Crystals of three elements and their calculated density and mean nearest-neighbour distance

We calculated the density and mean nearest-neighbour distance of 14 crystals of three elements with PBE+D3(BJ) as implemented in GPAW, and the table that follows reports the values obtained. The mean atomic mass is included for comparison. It follows from the formula and is not an outcome of the calculations.

\begin{tabular}{lrrr}
\hline
crystal & density (g/cm³) & mean nearest-neighbour distance (Å) & mean atomic mass (u) \\
\hline
HfSn3Te8 (P-3m1) & 7.14 & 2.9183 & 129.6 \\
Sb4Te5Se (P-1) & 6.54 & 2.9953 & 120.4 \\
Hf2TeSe3 (Pm) & 7.83 & 2.6970 & 120.2 \\
Sb2Te2Se (C2/m) & 6.66 & 2.8033 & 115.5 \\
ZrPt4Se10 (P-3m1) & 8.86 & 2.5555 & 110.8 \\
TiMoTe4 (P2\_1/m) & 7.27 & 2.7283 & 109.0 \\
PtSeS (P-6m2) & 9.07 & 2.5065 & 102.0 \\
HfSn3Se8 (P-3m1) & 6.37 & 2.6999 & 97.2 \\
Cd2SeS (R-3m) & 6.59 & 2.7483 & 84.0 \\
NbWS4 (Pmma) & 6.22 & 2.4180 & 67.5 \\
ZrHfCl8 (P2) & 3.37 & 2.3883 & 55.3 \\
LuScCl6 (R3) & 3.35 & 2.5048 & 54.1 \\
SiSeS (Ima2) & 3.03 & 2.1984 & 46.4 \\
Ga3AlN4 (P3m1) & 5.23 & 1.9450 & 36.5 \\
\hline
\end{tabular}

The mean nearest-neighbour distance spans a range from 1.9450 Å for Ga3AlN4 up to 2.9953 Å for Sb4Te5Se. The mean nearest-neighbour distance and the mean atomic mass broadly rise together: crystals whose mean nearest-neighbour distance is larger usually also have a higher mean atomic mass. One pair that departs from this trend is Cd2SeS and ZrPt4Se10. Although the mean nearest-neighbour distance of Cd2SeS is larger (2.7483 Å compared with 2.5555 Å), its mean atomic mass of 84.0 u is lower than the 110.8 u found for ZrPt4Se10.